For this report I calculated the effective electron mass and band gap of 11 crystals that contain antimony with PBE, using FLEUR MaX-R8.1, and the results are collected in the table. For the geometry of each crystal I used structures relaxed earlier with PBEsol. The column with the mean atomic mass only depends on the formula, so it is not a calculated result.

```
crystal,structure,electron mass (mₑ),mean atomic mass (u),band gap (eV)
LiSbSe2,R-3m,0.177,72,0.6
Ca4Sb2O,I4/mmm,0.211,60,0.9
Li3Sb,P6_3/mmc,0.280,36,0.5
B2SbAs,R3m,0.303,55,0.7
TaFeSb,half-Heusler,0.338,120,0.9
GaBSbP,P3m1,0.389,58,0.7
CaSb2O6,P-31m,0.405,42,2.9
PbSb2O6,P-31m,0.413,61,2.0
KBeSb,P6_3/mmc,0.471,57,0.8
GeSb2O6,P-31m,0.478,46,1.5
YNiSb,half-Heusler,0.778,90,0.3
```

Of all the crystals in the table, YNiSb has the largest effective electron mass (0.778 mₑ) and LiSbSe2 the smallest (0.177 mₑ). Comparing the effective electron mass with the band gap, I did not see a consistent pattern in these crystals. The band gaps in this report come from PBE, which usually gives smaller values than measurements do.